### Crystals of space group R3m, calculated elastic constant C12 and longitudinal speed of sound

For 7 crystals of space group R3m, the elastic constant C12 and longitudinal speed of sound were calculated with SevenNet-0 in SevenNet 0.13.0. The values are given below. The mean atomic mass is not a calculated result. It follows from the formula.

```
crystal,C12 (GPa),mean atomic mass (u),longitudinal speed of sound (km/s)
TaSi7C8,128,29.6,8.74
CaZnFe4O8,105,32.6,6.68
HfTaC,150,123.8,4.58
HgSnCO,86,86.8,4.37
Al2Ga5SbAs6,39,69.6,4.30
In7Ni4Sb,63,96.7,3.59
Ge9Pb,32,86.1,3.08
```

The elastic constant C12 and the longitudinal speed of sound tend to increase together. Against the tendency, the longitudinal speed of sound of HfTaC is lower than that of TaSi7C8 (4.58 km/s against 8.74 km/s), although HfTaC has the higher elastic constant C12 (150 GPa against 128 GPa).

Calculations of this kind do not show whether all of these crystals can be made. Some of them exist only on paper.